**Results for films that contain germanium: mean nearest-neighbour distance and surface energy**

The table below lists the mean nearest-neighbour distance and surface energy of 8 films that contain germanium, calculated with SevenNet-l3i5 in SevenNet 0.13.0.

| crystal | crystal structure | film | mean nearest-neighbour distance (Å) | surface energy (J/m²) |
|---|---|---|---|---|
| GeO2(0001) | P3_121 | 9.6 Å | 1.754 | 0.487 |
| MnGaGe(100) | P4/nmm | 5.9 Å | 2.535 | 0.779 |
| NiPdGe2(100) | Pmn2_1 | 5.3 Å | 2.410 | 0.988 |
| MgMnGe(100) | P4/nmm | 7.8 Å | 2.542 | 1.013 |
| SiGeO4(010) | Cmmm | 9.2 Å | 1.810 | 1.147 |
| Ni2Pt2SiGe(11-20) | P3m1 | 3.9 Å | 2.299 | 1.322 |
| Ru2SiGe(100) | P2_1 | 9.6 Å | 2.452 | 1.514 |
| Ge3N4(0001) | P6_3/m | 4.7 Å | 1.808 | 2.045 |

Knowing the mean nearest-neighbour distance of a crystal in this table tells us little about its surface energy. The mean nearest-neighbour distance hardly distinguishes SiGeO4(010) from Ge3N4(0001), with 1.810 Å against 1.808 Å. The surface energy, by contrast, is 1.147 J/m² for SiGeO4(010) and 2.045 J/m² for Ge3N4(0001).